### Results for point defects in crystals that contain sulfur: outward shift of the neighbours and maximum shift of a host atom

We computed the outward shift of the neighbours and maximum shift of a host atom of 7 point defects in crystals that contain sulfur at the PET-OMAD-S+D3(BJ) level in UPET 0.3.1, and the table gathers the values.

| crystal | crystal structure | defect | mean outward shift of neighbours (Å) | max. shift of a host atom (Å) |
|---|---|---|---|---|
| MgCdHgS3 | P3m1 | S vacancy (next to 3 Cd and 1 Hg), cell of 23 atoms | -0.357 | 1.213 |
| AlGa2InS6 | R3 | S vacancy (site 2 of 2), cell of 29 atoms | -0.088 | 1.078 |
| GaIn5Se5S | P3m1 | Se vacancy (site 2 of 5), cell of 35 atoms | -0.101 | 0.902 |
| ZrPtSn2Se4S4 | – | Sn-on-Se antisite (next to 2 Sn and 1 Zr), sheet, cell of 36 atoms | 0.147 | 0.767 |
| WMo3S8 | P-6m2 | W vacancy, cell of 47 atoms | -0.044 | 0.066 |
| MoS2 | P6_3/mmc | S-on-Mo antisite, cell of 24 atoms | 0.024 | 0.051 |
| WMoSeS3 | P3m1 | S vacancy (site 2 of 3), cell of 23 atoms | -0.011 | 0.033 |

On the whole, the outward shift of the neighbours falls as the maximum shift of a host atom rises. The trend does not hold for the Sn-on-Se antisite in ZrPtSn2Se4S4 and the S vacancy in WMoSeS3. Although the maximum shift of a host atom of the Sn-on-Se antisite in ZrPtSn2Se4S4 is larger (0.767 Å versus 0.033 Å), its outward shift of the neighbours (0.147 Å) is larger than that of the S vacancy in WMoSeS3 (-0.011 Å). Looking at the maximum shift of a host atom, the largest value belongs to the S vacancy in MgCdHgS3 (1.213 Å) and the smallest to the S vacancy in WMoSeS3 (0.033 Å).